Calculations with r2SCAN in the unnamed code provide the density, mean nearest-neighbour distance and maximum atomic spin moment of 7 crystals of space group R-3m, which are given in the table below.

```
crystal	density (g/cm³)	mean nearest-neighbour distance (Å)	max. spin moment of an atom (μB)
CaCoF6	3.78	1.928	3.464
ZrFe6Ge4	7.85	2.518	2.801
Al2CoB6	3.98	1.930	1.907
BaReF6	6.09	2.064	1.768
SrReF6	5.95	2.044	1.761
CaReF6	5.59	2.028	1.754
Sc3GaCu2O8	4.75	1.995	0.686
```

The maximum atomic spin moment ranges from 0.686 μB for Sc3GaCu2O8 to 3.464 μB for CaCoF6. No clear connection between the density and the maximum atomic spin moment can be seen among these crystals. Consider the series CaReF6 1.754 μB, SrReF6 1.761 μB, BaReF6 1.768 μB. Only one element differs from step to step, each time the next one down its group, and the maximum atomic spin moment becomes larger at each step.